Table of minimum direct gap, ionisation energy, energy above the bulk and electron affinity for single layers that contain sulfur

Listed below are 11 single layers that contain sulfur with their minimum direct gap, ionisation energy, energy above the bulk and electron affinity. All values were computed with r2SCAN+D3(BJ) using GPAW.

```
crystal,minimum direct gap (eV),ionisation energy (eV),energy above the bulk (J/m²),electron affinity (eV)
ZrSn3S8,1.580,6.97,0.295,5.83
ZrSnS4,1.275,6.92,0.299,6.25
Nb2S5,1.085,6.86,0.251,5.78
Zr2PtSnS8,1.340,6.71,0.333,5.49
Zr3Se2S4,1.789,6.48,0.327,5.21
ZrHf2Se2S4,1.312,6.31,0.326,5.07
In6Se5S,2.129,6.27,0.254,4.21
TiZnAs2S8,0.685,6.21,0.280,5.53
MoS2,1.799,6.14,0.440,4.39
Hf2TiSe3S3,0.525,5.96,0.349,5.45
Hf3Te2Se3S,0.484,5.10,0.315,4.76
```

ZrSnS4 has the largest electron affinity in the table, 6.25 eV. The smallest is that of In6Se5S, 4.21 eV. The table shows a broad positive relation between electron affinity and ionisation energy: a larger electron affinity usually accompanies a higher ionisation energy. A deviation: TiZnAs2S8 has electron affinity 5.53 eV and ionisation energy 6.21 eV, while Zr3Se2S4 has electron affinity 5.21 eV and ionisation energy 6.48 eV. Although the electron affinity of TiZnAs2S8 is larger, its ionisation energy is lower.